# Table of effective electron mass, minimum direct gap and volume per atom: crystals that contain silicon

Below are the effective electron mass, minimum direct gap and volume per atom of 10 crystals that contain silicon, all calculated in SIESTA at the BLYP level.

```
crystal,structure,electron mass (mₑ),minimum direct gap (eV),volume per atom (Å³)
SiC,wurtzite,0.39,4.1,11.0
SiGeN2O,Cc,0.51,3.4,13.6
SrHfSi3O9,P-6c2,0.49,4.9,14.3
SiO2,Fddd,0.66,5.5,14.4
HfSi3PbO9,P-6c2,1.72,3.7,14.4
K2SiF6,Fm-3m,0.55,7.3,15.0
SiGeO4,Cc,0.65,4.0,15.4
Si2SnO6,C222,0.74,2.8,16.9
CsRbSiF6,F-43m,0.53,7.0,19.5
TiSiO4,F-43m,3.86,4.1,21.5
```

- The effective electron mass mostly rises with the volume per atom: a larger volume per atom tends to come with a larger effective electron mass.
- The trend fails for CsRbSiF6 against HfSi3PbO9. With the larger volume per atom (19.5 Å³ against 14.4 Å³), CsRbSiF6 has the smaller effective electron mass (0.53 mₑ against 1.72 mₑ).
- TiSiO4 has the largest effective electron mass in the table, 3.86 mₑ, and SiC the smallest, 0.39 mₑ.

Measured volumes are usually slightly smaller than those from BLYP, so its densities are slightly too low.